Below you will find 15 crystals that contain gallium, each with its Young's modulus and elastic constant C13 as calculated in UPET 0.3.1 with PET-OMat-S.

```
crystal,Young's modulus (GPa),C13 (GPa)
Ga2SnTe (I-42d),49,26
Ga4In4BiSb3As4 (R3m),64,20
BaGa3Cu (I4mm),70,38
Al3Ga2Sb2As3 (R3m),80,27
GaIn5P6 (P31m),86,28
Al2Ga2In3P7 (R3m),96,36
Al3Ga2As4N (I-4m2),111,56
AlGaIn6N8 (P3m1),165,77
VGaO3 (R32),196,129
TaAlGa2 (I-4m2),199,59
Ga6PN5 (P3m1),204,69
Cr4GaInC2 (P-6m2),224,93
ScAl3Ga2N6 (P3m1),235,91
AlGaIrRu (P4mm),267,141
Hf4GaN3 (P6_3/mmc),293,118
```

On the whole, the Young's modulus goes up with the elastic constant C13: where the elastic constant C13 is higher, the Young's modulus is mostly higher too. An example that does not fit is VGaO3, whose elastic constant C13 of 129 GPa is higher than the 91 GPa of ScAl3Ga2N6, while its Young's modulus, at 196 GPa, is lower than the 235 GPa of ScAl3Ga2N6.